The unnamed code was used to compute the band gap, ionisation energy and mean nearest-neighbour distance of 7 films that contain antimony with PBEsol. The table collects the results.

```
crystal,crystal structure,film,band gap (eV),ionisation energy (eV),mean nearest-neighbour distance (Å)
GaAlSb2(110),I-42d,4.3 Å,1.162,4.99,2.6098
Li9Bi2Sb(001),Immm,21.0 Å,0.609,3.95,2.7828
CdSnSb2(11-20),R3m,4.6 Å,0.694,4.94,2.7480
InCdSbS(11-20),R3m,8.8 Å,1.163,5.13,2.5790
In5Sb2P3(100),I-4m2,8.7 Å,0.615,4.69,2.5916
Al4GaSbAs4(11-20),R3m,8.2 Å,0.845,5.12,2.4572
AlIn2Sb2As(11-20),P3m1,6.6 Å,0.280,4.90,2.6505
```

InCdSbS(11-20) has the largest band gap in the table, at 1.163 eV. AlIn2Sb2As(11-20) has the smallest, at 0.280 eV. In most cases, the crystal with the larger band gap also has the higher ionisation energy. Not every crystal fits. GaAlSb2(110) has a larger band gap than Al4GaSbAs4(11-20), 1.162 eV against 0.845 eV. Yet its ionisation energy is lower, 4.99 eV against 5.12 eV.